Table of effective electron mass, minimum direct gap and mean nearest-neighbour distance for crystals that contain tin

We consider 20 crystals that contain tin. Their effective electron mass, minimum direct gap and mean nearest-neighbour distance were computed in the unnamed code at the r2SCAN+D3(BJ) level and are listed below. The results say nothing about whether every crystal here can be made. Several may exist only on paper.

```
crystal                electron mass (mₑ)  minimum direct gap (eV)  mean nearest-neighbour distance (Å)
GeSnS4 (I4_1/a)                      0.24                      1.6                                2.261
Zn2SiSnO6 (R3)                       0.29                      3.3                                1.865
SnSiO4 (Cmmm)                        0.30                      3.1                                1.829
BeSnP2 (I-42d)                       0.33                      1.4                                2.264
GeSn2Se5S (Cm)                       0.36                      0.8                                2.589
GeSnSe2S2 (P3m1)                     0.37                      1.0                                2.551
SnSeS (P3m1)                         0.37                      1.8                                2.627
Si7SnC8 (P3m1)                       0.39                      2.9                                1.890
Mg2SiSnO6 (R3)                       0.41                      4.5                                1.872
MgZnSn2O4 (P4/nmm)                   0.41                      1.8                                2.048
SnBr2F2 (Cmmm)                       0.42                      1.9                                2.229
HfSn2SeS5 (P3m1)                     0.51                      1.6                                2.577
SnH9C3Br (P2_1/m)                    0.57                      4.9                                1.270
SnSiO4 (P-6m2)                       0.58                      3.6                                1.679
BaSnF4 (P4/nmm)                      0.64                      4.0                                2.317
TiSnSe2S2 (P3m1)                     0.69                      0.5                                2.542
ZrHfSn2S8 (Pm)                       0.77                      1.6                                2.541
TiSn3SeS7 (Cm)                       0.77                      0.7                                2.501
HfSn2Se2S4 (C2/m)                    0.91                      0.9                                2.593
SnH22C16Br6N2F2 (P-1)                2.57                      2.5                                1.326
```

The mean nearest-neighbour distance and the minimum direct gap tend to move in opposite directions. Where the mean nearest-neighbour distance is larger, the minimum direct gap is mostly smaller. SnSeS is an exception. Its mean nearest-neighbour distance is larger than that of TiSn3SeS7 (2.627 Å against 2.501 Å). Yet its minimum direct gap, 1.8 eV, is larger than that of TiSn3SeS7, 0.7 eV. The 9 crystals that contain sulfur have a mean minimum direct gap of 1.2 eV. For the others, the mean is 3.1 eV.